## Formation energy, Drude plasma energy and electron mean free path at 300 K across a set of crystals that contain molybdenum

We have now calculated the formation energy, Drude plasma energy and electron mean free path at 300 K for 17 crystals that contain molybdenum, using PBEsol in the unnamed plane-wave code, and the results are collected in the table.

```
crystal     structure  formation energy (eV/atom)  Drude plasma energy (eV)  electron mean free path at 300 K (nm)
ZrMoN2          P-6m2                       -1.04                       3.4                                      2
HfMoSi           Fmmm                       -0.54                       3.7                                      3
TaMoN2          P-6m2                       -0.87                       5.4                                      3
WMoN              R3m                       -0.30                       4.7                                      4
Ta2Mo2CN        I-4m2                       -0.51                       4.3                                      5
Nb3Mo           Fm-3m                       -0.06                       8.8                                      6
IrRuWMo          Pmmm                       -0.14                       7.8                                      7
CoNiMo2          Pmmm                       -0.02                       5.9                                      9
ZrMo2     cubic Laves                       -0.13                       5.1                                      9
WMo3             P2/m                        0.00                       8.3                                     14
Nb2RuMo        P4/mmm                       -0.22                       4.4                                     15
AlMoC2          P-6m2                        0.20                       5.8                                     15
TaNbMo2        P4/mmm                       -0.16                       8.1                                     16
NbMo        CsCl type                       -0.13                       8.5                                     16
Ta2NbMo3       P4/mmm                       -0.17                       7.9                                     16
Ta2Mo3           R-3m                       -0.17                       6.6                                     18
WMoSi4         P4/mmm                       -0.53                       2.6                                     38
```

Where the formation energy is higher, the Drude plasma energy is usually higher too. AlMoC2 and TaNbMo2 go against this. The formation energy of AlMoC2 is higher (0.20 eV/atom versus -0.16 eV/atom), but its Drude plasma energy, 5.8 eV, is lower than the 8.1 eV of TaNbMo2. The formation energy is highest for AlMoC2 and lowest for ZrMoN2, with values of 0.20 eV/atom and -1.04 eV/atom. If we take only the 4 crystals that contain nitrogen, their mean formation energy is -0.68 eV/atom, while the rest of the table averages -0.16 eV/atom.